### Calculated formation energy and mean nearest-neighbour distance of crystals of space group Fmm2

The table lists the calculated formation energy and mean nearest-neighbour distance of 11 crystals of space group Fmm2. All values were obtained with rev-vdW-DF2 in VASP.

```json
[
  {"crystal": "InB2P3", "formation energy (eV/atom)": 0.1992, "mean nearest-neighbour distance (Å)": 1.962},
  {"crystal": "AlB2As3", "formation energy (eV/atom)": 0.4360, "mean nearest-neighbour distance (Å)": 2.021},
  {"crystal": "Sr2Pb2SO3", "formation energy (eV/atom)": -1.8264, "mean nearest-neighbour distance (Å)": 2.462},
  {"crystal": "Cd3Sn5S8", "formation energy (eV/atom)": -0.3914, "mean nearest-neighbour distance (Å)": 2.644},
  {"crystal": "Zn8SeS7", "formation energy (eV/atom)": -0.5182, "mean nearest-neighbour distance (Å)": 2.435},
  {"crystal": "Al2B3N5", "formation energy (eV/atom)": -1.0939, "mean nearest-neighbour distance (Å)": 1.522},
  {"crystal": "Pb8SeS7", "formation energy (eV/atom)": -0.6114, "mean nearest-neighbour distance (Å)": 2.721},
  {"crystal": "Sn8SeS7", "formation energy (eV/atom)": -0.5724, "mean nearest-neighbour distance (Å)": 2.619},
  {"crystal": "BN", "formation energy (eV/atom)": -1.3653, "mean nearest-neighbour distance (Å)": 1.449},
  {"crystal": "Sc2B3N5", "formation energy (eV/atom)": -1.1272, "mean nearest-neighbour distance (Å)": 1.557},
  {"crystal": "B8SbN7", "formation energy (eV/atom)": -0.4108, "mean nearest-neighbour distance (Å)": 1.524}
]
```

The formation energy does not follow the mean nearest-neighbour distance in any clear way for these crystals.